### Longitudinal speed of sound, shear modulus, Poisson's ratio and bulk modulus of crystals of three elements

For 12 crystals of three elements, the longitudinal speed of sound, shear modulus, Poisson's ratio and bulk modulus given here were computed at the PET-OMat-S level using UPET 0.3.1.

| crystal | structure | longitudinal speed of sound (km/s) | shear modulus (GPa) | Poisson's ratio | bulk modulus (GPa) |
|---|---|---|---|---|---|
| Fe2PtRu | P4/mmm | 4.648 | 93 | 0.2482 | 154.1 |
| Co3NiH4 | Pm-3m | 6.294 | 77 | 0.3331 | 206.3 |
| Ba3MoO6 | C2/m | 4.475 | 19 | 0.3988 | 89.0 |
| Al3GaSb4 | Amm2 | 4.448 | 29 | 0.2536 | 48.6 |
| Nb3Al7Ru2 | Fmmm | 5.914 | 38 | 0.3849 | 153.9 |
| VNiAg | Imm2 | 4.924 | 49 | 0.3511 | 147.0 |
| ZrMnO3 | R3c | 6.920 | 65 | 0.3207 | 159.5 |
| NiPtW | Imm2 | 4.892 | 108 | 0.3225 | 269.0 |
| Hf3Si3N8 | R3 | 6.013 | 79 | 0.2887 | 160.0 |
| CrReO4 | P-43m | 3.129 | 19 | 0.2421 | 30.4 |
| TiSnS4 | P-4m2 | 4.503 | 25 | 0.2408 | 40.4 |
| Li2In5Ag | I4/mmm | 2.998 | 15 | 0.3363 | 39.5 |

Within this table, knowing the bulk modulus of a crystal gives little indication of its Poisson's ratio.